Table of formation energy, Debye temperature and Poisson's ratio for crystals of space group P3m1

The formation energy, Debye temperature and Poisson's ratio of 12 crystals of space group P3m1 were obtained from PBEsol calculations run in VASP, and the results are tabulated here.

<table>
<tr><th>crystal</th><th>formation energy (eV/atom)</th><th>elastic Debye temperature (K)</th><th>Poisson's ratio</th></tr>
<tr><td>Sc2AlGaN4</td><td>-1.34</td><td>570</td><td>0.330</td></tr>
<tr><td>TiNbN</td><td>-1.25</td><td>580</td><td>0.289</td></tr>
<tr><td>Mg3Cd3SeS5</td><td>-0.97</td><td>249</td><td>0.365</td></tr>
<tr><td>Be3HgSeS3</td><td>-0.69</td><td>376</td><td>0.274</td></tr>
<tr><td>CaAlAs</td><td>-0.61</td><td>333</td><td>0.262</td></tr>
<tr><td>Al3NiCuRu</td><td>-0.52</td><td>406</td><td>0.360</td></tr>
<tr><td>Al2GaAs2P</td><td>-0.43</td><td>395</td><td>0.263</td></tr>
<tr><td>Al2GaAs3</td><td>-0.39</td><td>362</td><td>0.261</td></tr>
<tr><td>Al3SbAs2</td><td>-0.29</td><td>338</td><td>0.271</td></tr>
<tr><td>Ga6Sb2AsP3</td><td>-0.23</td><td>332</td><td>0.249</td></tr>
<tr><td>In4SbAs3</td><td>-0.14</td><td>217</td><td>0.305</td></tr>
<tr><td>In2Cu2Au</td><td>-0.09</td><td>242</td><td>0.342</td></tr>
</table>

The formation energy ranged from -1.34 eV/atom for Sc2AlGaN4 to -0.09 eV/atom for In2Cu2Au. In most cases, a higher formation energy went with a lower Debye temperature. Al2GaAs2P and Mg3Cd3SeS5 went against this. With a formation energy of -0.43 eV/atom, Al2GaAs2P exceeded Mg3Cd3SeS5, at -0.97 eV/atom, yet the Debye temperature of Al2GaAs2P was 395 K and thus higher than the 249 K of Mg3Cd3SeS5. A mean formation energy of -0.22 eV/atom was found for the 3 crystals that contain antimony, compared with -0.70 eV/atom for the remaining ones.

Not all of the crystals here are known to be makeable. Calculations of this kind did not decide this, and some exist only on paper.